Let me start with what is in the table: 17 point defects in crystals that contain aluminium and their maximum atomic spin moment and maximum gap near the Fermi level, each value from a CP2K 2026.2 calculation with LDA. Just so it's clear where the structures come from, they had been relaxed with PBEsol beforehand, not with the method used for these values.

```
crystal      crystal structure                                      defect  max. spin moment of an atom (μB)  max. gap near the Fermi level (eV)
Al3GaSbAs2P                 Pm          Ga-on-P antisite, cell of 32 atoms                              0.02                               0.284
LaYAl2O6                   R32                  Cd-doped, cell of 40 atoms                              0.10                               4.526
AlAgO2                P6_3/mmc                  Cd-doped, cell of 32 atoms                              0.12                               1.147
AlCuCl4                  P-42c                  Hg-doped, cell of 24 atoms                              0.18                               1.969
LaAlO3                    R-3c                  Pb-doped, cell of 40 atoms                              0.21                               3.889
Al4AsP3                     Cm                As vacancy, cell of 31 atoms                              0.22                               1.007
AlBiO3                     R3c                  Pb-doped, cell of 40 atoms                              0.24                               2.217
Al3GaB2N6                   Cm                  Pb-doped, cell of 36 atoms                              0.34                               1.905
Al2GaInO6                   Cm                  Pb-doped, cell of 40 atoms                              0.41                               1.263
Al2SeS                       –           As-doped, sheet, cell of 32 atoms                              0.52                               1.206
AlF3                      Cmcm   F vacancy (site 1 of 4), cell of 23 atoms                              0.53                               4.946
Zn2Al3GaO8                R-3m                   N-doped, cell of 28 atoms                              0.61                               2.542
YAl3N4                      Cm                                     6.25% C                              0.63                               1.765
AlN                   wurtzite                Al vacancy, cell of 35 atoms                              0.66                               3.443
Al4GaIn7N12               P3m1  Al vacancy (site 1 of 2), cell of 23 atoms                              0.75                               0.247
AlFeBi2O6                   R3                  Ge-doped, cell of 40 atoms                              4.06                               0.573
La2AlFeO6                  R-3                Al vacancy, cell of 39 atoms                              4.10                               0.370
```

If we look down the maximum atomic spin moment column, the Al vacancy in La2AlFeO6 has the largest maximum atomic spin moment, 4.10 μB, while the Ga-on-P antisite in Al3GaSbAs2P has the smallest maximum atomic spin moment, 0.02 μB. Knowing the maximum gap near the Fermi level of one of these crystals wouldn't let us guess its maximum atomic spin moment with any confidence.